Mean nearest-neighbour distance and band gap of crystals of space group C222

The table below lists the mean nearest-neighbour distance and band gap of 11 crystals of space group C222, all calculated with PBE in VASP.

\begin{tabular}{lrr}
\hline
crystal & mean nearest-neighbour distance (Å) & band gap (eV) \\
\hline
Zr3TiO8 & 2.03 & 2.914 \\
HfTi3O8 & 1.95 & 2.258 \\
ZrTi3O8 & 1.96 & 2.231 \\
ZrHfTi2O8 & 2.00 & 2.208 \\
Y2TaNbO8 & 2.03 & 2.148 \\
HfTi2SnS8 & 2.42 & 0.303 \\
HfNb3Si8 & 2.58 & 0.000 \\
Hf2CoPd3Si4 & 2.45 & 0.000 \\
Zr2HfNbS8 & 2.50 & 0.000 \\
Ti3TaSi8 & 2.54 & 0.000 \\
AuHgSn8 & 2.93 & 0.000 \\
\hline
\end{tabular}

Crystals with a larger band gap tend to have a smaller mean nearest-neighbour distance. Among the departures from this tendency is Zr3TiO8. Its band gap of 2.914 eV exceeds the 2.231 eV of ZrTi3O8, whereas its mean nearest-neighbour distance (2.03 Å) is larger than the 1.96 Å found for ZrTi3O8. The mean band gap is 2.352 eV among the 5 crystals that contain oxygen and 0.050 eV among the remaining ones. It is worth recalling that PBE tends to give band gaps smaller than those measured.